Listed here are Fermi velocity, density of states near the Fermi level and volume per atom for 12 crystals of space group Pmmm. They were obtained from calculations with VASP 6.6.1 at the r2SCAN level. Mean atomic masses in the table are derived from the formulae, not from the calculations.

```json
[
  {"crystal": "CoPdPtW", "mean Fermi velocity (×10⁵ m/s)": 2.8, "DOS within 0.2 eV of the Fermi level (states/eV per atom)": 1.07, "volume per atom (Å³)": 14.192, "mean atomic mass (u)": 136.07},
  {"crystal": "NiPtRu2", "mean Fermi velocity (×10⁵ m/s)": 3.1, "DOS within 0.2 eV of the Fermi level (states/eV per atom)": 1.36, "volume per atom (Å³)": 13.334, "mean atomic mass (u)": 113.98},
  {"crystal": "Co2NiPt", "mean Fermi velocity (×10⁵ m/s)": 3.6, "DOS within 0.2 eV of the Fermi level (states/eV per atom)": 0.79, "volume per atom (Å³)": 12.070, "mean atomic mass (u)": 92.91},
  {"crystal": "NbCoAgRh", "mean Fermi velocity (×10⁵ m/s)": 4.0, "DOS within 0.2 eV of the Fermi level (states/eV per atom)": 0.23, "volume per atom (Å³)": 14.383, "mean atomic mass (u)": 90.65},
  {"crystal": "NbCoIrRu", "mean Fermi velocity (×10⁵ m/s)": 4.2, "DOS within 0.2 eV of the Fermi level (states/eV per atom)": 0.80, "volume per atom (Å³)": 13.780, "mean atomic mass (u)": 111.28},
  {"crystal": "TiTaAl2", "mean Fermi velocity (×10⁵ m/s)": 4.6, "DOS within 0.2 eV of the Fermi level (states/eV per atom)": 0.55, "volume per atom (Å³)": 16.276, "mean atomic mass (u)": 70.70},
  {"crystal": "TiTaW2", "mean Fermi velocity (×10⁵ m/s)": 4.6, "DOS within 0.2 eV of the Fermi level (states/eV per atom)": 1.18, "volume per atom (Å³)": 16.452, "mean atomic mass (u)": 149.12},
  {"crystal": "TiPdSi2", "mean Fermi velocity (×10⁵ m/s)": 4.7, "DOS within 0.2 eV of the Fermi level (states/eV per atom)": 0.45, "volume per atom (Å³)": 14.054, "mean atomic mass (u)": 52.61},
  {"crystal": "ZrNbSi2", "mean Fermi velocity (×10⁵ m/s)": 5.5, "DOS within 0.2 eV of the Fermi level (states/eV per atom)": 0.53, "volume per atom (Å³)": 16.866, "mean atomic mass (u)": 60.08},
  {"crystal": "ZrWSi2", "mean Fermi velocity (×10⁵ m/s)": 5.9, "DOS within 0.2 eV of the Fermi level (states/eV per atom)": 0.51, "volume per atom (Å³)": 16.020, "mean atomic mass (u)": 82.81},
  {"crystal": "TaW2Mo", "mean Fermi velocity (×10⁵ m/s)": 7.7, "DOS within 0.2 eV of the Fermi level (states/eV per atom)": 0.38, "volume per atom (Å³)": 16.311, "mean atomic mass (u)": 161.15},
  {"crystal": "Hg3Sb", "mean Fermi velocity (×10⁵ m/s)": 11.4, "DOS within 0.2 eV of the Fermi level (states/eV per atom)": 0.34, "volume per atom (Å³)": 26.819, "mean atomic mass (u)": 180.88}
]
```

Hg3Sb has the largest volume per atom in this set (26.819 Å³). The smallest value is that of Co2NiPt (12.070 Å³). A higher Fermi velocity mostly goes with a larger volume per atom in this set. ZrWSi2 and TiTaW2 do not follow this tendency. ZrWSi2 has the higher Fermi velocity (5.9 ×10⁵ m/s against 4.6 ×10⁵ m/s), but its volume per atom (16.020 Å³) is smaller than that of TiTaW2 (16.452 Å³). For the 3 crystals in the table that contain platinum, the volume per atom averages 13.199 Å³. The remaining crystals average 16.773 Å³. Whether each of these crystals can be synthesised is not shown by calculations of this kind, and some are known only on paper.